## Computed volume per atom and density for crystals that contain hafnium

Below are 19 crystals that contain hafnium. The columns give their volume per atom and density. These values come from PBEsol calculations in VASP 6.6.1. Unlike the other values, the mean atomic mass is not computed. It comes from the formula alone. Some of these crystals exist only on paper. Whether all of them can be made is not shown by such calculations.

| crystal | volume per atom (Å³) | mean atomic mass (u) | density (g/cm³) |
|---|---|---|---|
| HfTa3Se8 (I-42m) | 21.4 | 113 | 8.7 |
| HfGeS4 (I4_1/a) | 18.8 | 63 | 5.6 |
| Hf2Ge (I4/mcm) | 18.7 | 143 | 12.7 |
| ZrHf2PdSi4 (Pm) | 16.5 | 83 | 8.4 |
| HfSi3Ge2C2 (Cm) | 14.5 | 54 | 6.2 |
| Ba2ZrHf3Sn2O12 (Cm) | 14.3 | 67 | 7.7 |
| ZrHf2Pb3O9 (Cm) | 14.2 | 81 | 9.4 |
| Sr2ZrHfO6 (Amm2) | 14.0 | 54 | 6.4 |
| Zr2Hf3C4N (R3m) | 12.3 | 78 | 10.6 |
| ZrHfO4 (P2_12_12_1) | 11.5 | 56 | 8.0 |
| ZrHfSi2O8 (P-4m2) | 11.3 | 38 | 5.6 |
| HfTa2NbC4 (Pmm2) | 11.2 | 85 | 12.6 |
| Hf5TaN6 (P2/m) | 11.2 | 96 | 14.3 |
| HfNbW2C4 (Pmm2) | 11.1 | 86 | 12.8 |
| Hf2SiGeO8 (P2/c) | 11.1 | 49 | 7.3 |
| Hf2Ti2WC5 (R3m) | 10.9 | 70 | 10.6 |
| Zr2HfTaO8 (P-4m2) | 10.8 | 56 | 8.6 |
| HfTi3V2N6 (Pmm2) | 9.4 | 42 | 7.5 |
| HfV7N8 (P2/m) | 8.9 | 40 | 7.6 |

Split the table by whether the crystals contain silicon. The 4 that do have a mean density of 6.9 g/cm³. The rest have 9.5 g/cm³. Crystals with a higher mean atomic mass mostly have a higher density as well. This is a tendency, not a strict rule. Compare HfGeS4 with HfV7N8. The mean atomic mass is higher for HfGeS4, at 63 u against 40 u. The density of HfGeS4, 5.6 g/cm³, is nevertheless lower than that of HfV7N8, 7.6 g/cm³. The volume per atom of HfGeS4 is 18.8 Å³. For HfV7N8 it is 8.9 Å³. Density equals mean atomic mass divided by volume per atom. The larger volume outweighs the heavier atoms of HfGeS4. This is why HfGeS4 is less dense than HfV7N8.